For 13 crystals that contain iodine, the volume per atom and density were calculated with PBE, using VASP 6.6.1. The table collects the results.

| crystal | volume per atom (Å³) | density (g/cm³) |
|---|---|---|
| Pd2IN (P4_2) | 21.89 | 6.71 |
| Ag3SI (Pm-3m) | 24.86 | 6.45 |
| InAgIN (I2_12_12_1) | 25.12 | 6.01 |
| BaI2 (P-62m) | 43.06 | 5.03 |
| Cs2CuAsI6 (Fm-3m) | 39.13 | 4.95 |
| Ag2SnPbI6 (P4/m) | 43.77 | 4.94 |
| In3ICl2 (P-6m2) | 36.58 | 4.10 |
| Cs2LiSbI6 (Amm2) | 46.92 | 4.09 |
| CsLiI2 (P-3m1) | 41.18 | 3.97 |
| BaSnAsI (Pmm2) | 50.88 | 3.74 |
| K3LuI6 (Fm-3m) | 50.35 | 3.48 |
| LiI (wurtzite) | 33.40 | 3.33 |
| Na2SnI3Br3 (Fmm2) | 46.06 | 3.15 |

The density and the volume per atom tend to move in opposite directions: a higher density usually comes with a smaller volume per atom. The tendency does not hold for Ag2SnPbI6 and LiI. The density of Ag2SnPbI6 is higher (4.94 g/cm³ against 3.33 g/cm³), but its volume per atom is larger (43.77 Å³ against 33.40 Å³).

Why is Ag2SnPbI6 the denser crystal despite its larger volume per atom? Its atoms are heavier on average, 130.3 u compared with 66.9 u for LiI. Since density is mean atomic mass divided by volume per atom, this accounts for the difference. For the density, the mean is 5.80 g/cm³ over the 3 crystals that contain silver and 4.25 g/cm³ over all others. The highest density belongs to Pd2IN (6.71 g/cm³), the lowest density to Na2SnI3Br3 (3.15 g/cm³).